Below are 6 crystals of space group P3m1 with their effective hole mass and band gap. The values come from revPBE calculations run in Quantum ESPRESSO. The structures come from an earlier relaxation with PBEsol. The mean atomic mass comes from the formula alone, not from the calculations.

| crystal | hole mass (mₑ) | band gap (eV) | mean atomic mass (u) |
|---|---|---|---|
| ZnHgS2 | 0.3 | 0.6 | 83 |
| ZrSiC2 | 0.6 | 0.8 | 36 |
| BeHgS2 | 0.4 | 0.9 | 68 |
| MgHgS2 | 0.4 | 0.9 | 72 |
| HfSiC2 | 0.9 | 0.9 | 58 |
| AlGaB2N4 | 1.1 | 3.0 | 22 |

The effective hole mass is largest for AlGaB2N4, at 1.1 mₑ, and smallest for ZnHgS2, at 0.3 mₑ. In most pairs of crystals, the one with the larger effective hole mass has the lower mean atomic mass. Not every crystal fits. HfSiC2 has the larger effective hole mass (0.9 mₑ, against 0.6 mₑ for ZrSiC2) but the higher mean atomic mass (58 u, against 36 u). Taken as a group, the 3 crystals that contain sulfur have a mean effective hole mass of 0.4 mₑ. The remaining crystals have a mean of 0.9 mₑ.